Calculated volume per atom, elastic constant C12 and elastic constant C11 of crystals of space group Pm-3m that contain carbon

In the table, 12 crystals of space group Pm-3m that contain carbon are listed together with their volume per atom, elastic constant C12 and elastic constant C11, obtained from SevenNet-l3i5 calculations performed in SevenNet 0.13.0.

```
crystal  volume per atom (Å³)  C12 (GPa)  C11 (GPa)
MgSc3C                 19.349       50.1     166.50
Sc3CdC                 19.015       49.0     174.56
Sc3InC                 18.935       41.0     181.46
Ta3AlC                 15.478      143.2     453.07
W3SnC                  15.292      172.8     340.01
GaW3C                  14.450      172.3     350.03
Nb4CN3                 11.111      163.3     544.31
Ta4CN3                 10.866      219.8     595.32
AlFe3C                 10.587      109.0     381.92
Ti4C3N                 10.104      125.1     493.78
YC6                     9.175      290.7      13.68
V4CN3                   8.788      194.8     560.04
```

In general, the elastic constant C12 is lower where the volume per atom is larger. This does not hold for W3SnC compared with AlFe3C. With a larger volume per atom, 15.292 Å³ versus 10.587 Å³, W3SnC nonetheless has a higher elastic constant C12, 172.8 GPa versus 109.0 GPa. The elastic constants C12 range from 41.0 GPa for Sc3InC to 290.7 GPa for YC6. No steady trend of the elastic constant C12 is observed on going down the group in V4CN3 194.8 GPa, Nb4CN3 163.3 GPa, Ta4CN3 219.8 GPa. Separating the 3 crystals that contain scandium from the others gives mean elastic constants C12 of 46.7 GPa and 176.8 GPa, respectively.